Crystals that contain aluminium: computed band gap and mean nearest-neighbour distance

For 10 crystals that contain aluminium, the band gap and mean nearest-neighbour distance were calculated with r2SCAN using VASP, and the results are collected in the following table. The mean atomic mass in the table is not a result of the calculations but follows from the formula.

| crystal | mean atomic mass (u) | band gap (eV) | mean nearest-neighbour distance (Å) |
|---|---|---|---|
| Na2AlBS4 (I-4) | 26.5 | 4.17 | 2.1925 |
| AlGa2N3 (Cc) | 34.7 | 2.98 | 1.9071 |
| LuAl4In3O12 (R3) | 41.0 | 3.35 | 1.9334 |
| La2AlFeO6 (Fm-3m) | 45.7 | 1.43 | 2.0541 |
| AlGa3In2N6 (P3m1) | 45.8 | 0.89 | 1.9615 |
| AlGaIn2N4 (Aem2) | 47.8 | 1.31 | 1.9635 |
| Zr10AlGaSi6 (P-31m) | 65.4 | 0.00 | 2.7553 |
| Al2GaIn2Sb4As (C2) | 91.5 | 0.62 | 2.6552 |
| AlCuPt (half-Heusler) | 95.2 | 0.00 | 2.4719 |
| AlW2C (P6_3/mmc) | 101.7 | 0.00 | 2.2892 |

A tendency can be seen for the mean atomic mass to be lower in crystals whose band gap is larger. Against this trend, LuAl4In3O12 has a larger band gap than AlGa2N3 (3.35 eV and 2.98 eV), but a mean atomic mass that is higher, 41.0 u as opposed to 34.7 u.